**Gap between filled and empty levels and defect formation energy of point defects in crystals that contain bromine**

The gap between filled and empty levels and defect formation energy shown here were obtained from LDA calculations in CP2K 2026.2 for 8 point defects in crystals that contain bromine.

```
crystal,crystal structure,defect,gap between filled and empty levels (eV),defect formation energy (eV)
MoTe4Br,–,"Mo vacancy, sheet, cell of 35 atoms",0.81,2.26
Bi2I5Br,Cm,"Br-on-I antisite (site 1 of 3), cell of 24 atoms",1.98,-0.27
Sn2I3Br,P3m1,"Sn vacancy (next to 6 I), cell of 23 atoms",0.00,2.19
CsPb2Br5,I4/mcm,"Br vacancy (4-fold site), cell of 31 atoms",0.00,3.55
Hg3Te2Br2,I2_13,"Br vacancy, cell of 27 atoms",0.00,2.31
BiBrO,P4/nmm,"O interstitial, cell of 25 atoms",1.92,0.78
CdSbS2Br,C2/m,"Br vacancy, cell of 29 atoms",0.00,2.98
Ti2BrN2Cl,R3m,"Ti vacancy (site 2 of 2), cell of 23 atoms",0.00,10.85
```

Crystals with a larger gap between filled and empty levels tended to have a lower defect formation energy. An exception to this was the Mo vacancy in MoTe4Br: its gap between filled and empty levels (0.81 eV) was larger than that of the Sn vacancy in Sn2I3Br (0.00 eV), but its defect formation energy (2.26 eV) was higher than that of the Sn vacancy in Sn2I3Br (2.19 eV). At the top end, the defect formation energy of the Ti vacancy in Ti2BrN2Cl was 10.85 eV. At the bottom end was the Br-on-I antisite in Bi2I5Br, with a defect formation energy of −0.27 eV.